# Notes on crystals that contain carbon: volume per atom and density

This table gives the volume per atom and density of 18 crystals that contain carbon. The values are results of calculations with PBEsol in VASP.

```
crystal,structure,volume per atom (Å³),density (g/cm³)
Li6SeC,R-3m,11.546,2.38
Si4GeC,Pm,16.210,3.36
Si6GeC5,Cm,11.655,3.58
Si2GeC,I-42d,14.819,3.94
Si3Ge5C2,R3m,17.270,4.53
ZrSi2Ge2C,Imm2,18.464,4.57
TiC,WC type,10.520,4.73
Ti6ZnAlC2,P4/mmm,14.105,4.75
Ti2Cr2C3,C2/m,10.183,5.49
Si2Ge3SnPbC,Pmm2,22.138,5.74
Zr2SiC,R-3m,15.795,5.85
V6BC3,Amm2,9.102,6.43
Mg2Co3Ni3C2,P4mm,10.524,6.71
Ti2Mo2CN,Cmmm,12.262,7.08
Ag2Sn2C3,R3m,15.478,7.50
ThZn4C4,I4/m,12.667,7.89
NbMoCN,Pmm2,10.442,8.54
Hf5MoC4,P-3m1,14.376,11.97
```

Here the density does not follow the volume per atom in any clear way. Density can be computed directly. Divide the mean atomic mass in u by the volume per atom in Å³. Then multiply by 1.6605 to obtain g/cm³. The density reaches its maximum for Hf5MoC4 and its minimum for Li6SeC. The two values are 11.97 g/cm³ and 2.38 g/cm³.